**Table of distance to the site's neighbours and change in volume per atom for point defects in crystals that contain carbon**

Here we collect 11 point defects in crystals that contain carbon and list their distance to the site's neighbours and change in volume per atom. All values were calculated with PET-OMat-S, using UPET 0.3.1.

| crystal | crystal structure | defect | mean distance to neighbours (Å) | change in volume (%) |
|---|---|---|---|---|
| KSrCO3F | P-6m2 | P-doped, cell of 42 atoms | 1.77 | 4.3 |
| Ti3CN2 | P-3m1 | 8.33% Mo | 2.17 | 0.3 |
| HfTaC2 | Cm | 16.7% N | 2.29 | −0.6 |
| HfSiC2 | P3m1 | Ga-doped, cell of 72 atoms | 2.14 | 0.4 |
| Si4Ge2SnC3 | P3m1 | As-doped, cell of 30 atoms | 2.33 | 5.4 |
| CdCN2 | R-3m | 12.5% Ga | 2.14 | −3.4 |
| Si7C | P-43m | As-doped, cell of 32 atoms | 2.49 | 4.0 |
| Si5Ge2C3 | Imm2 | 20% Ga | 2.02 | 1.4 |
| ZrHf2CN2 | I4mm | 10% Ti | 2.28 | −0.9 |
| Si5SnC6 | P3m1 | Sb-doped, cell of 48 atoms | 2.10 | 1.8 |
| TaNbC2 | P-6m2 | 25% P | 2.61 | 10.8 |

The change in volume per atom runs from −3.4 % for CdCN2 with 12.5% Ga up to 10.8 % for TaNbC2 with 25% P. Sorting the table by distance to the site's neighbours does not put the change in volume per atom in any recognisable order. Among the crystals that contain nitrogen, of which there are 3, the change in volume per atom averages −1.3 %. The rest of the table averages 3.4 %.